This entry collects gap between filled and empty levels and defect formation energy of 10 point defects in crystals that contain iron, each obtained with r2SCAN in GPAW.

```
crystal,crystal structure,defect,gap between filled and empty levels (eV),defect formation energy (eV)
TaFeSb,half-Heusler,"Fe-on-Sb antisite, cell of 24 atoms",0.00,3.030
KFeCl4,P2_1/c,"Cl vacancy (site 2 of 4), cell of 23 atoms",0.15,1.776
BiFeO3,R3c,"Bi vacancy, cell of 29 atoms",0.00,5.156
FeS2,Pnnm,"Cu interstitial, cell of 25 atoms",0.00,3.474
NbFeSb,half-Heusler,"Sb-on-Nb antisite, cell of 24 atoms",0.79,1.946
FeSe2,Pnnm,"Se-on-Fe antisite, cell of 24 atoms",0.00,4.989
SrHfFe2O6,R3,"Sr vacancy, cell of 39 atoms",0.92,7.920
FeP2,Pnnm,"P vacancy, cell of 23 atoms",0.05,3.431
Mg2FeH6,Fm-3m,"Fe vacancy, cell of 35 atoms",0.41,6.790
Sr2FeH6,Fm-3m,"H vacancy, cell of 35 atoms",1.27,1.620
```

The table gives no sign of a systematic relation between gap between filled and empty levels and defect formation energy.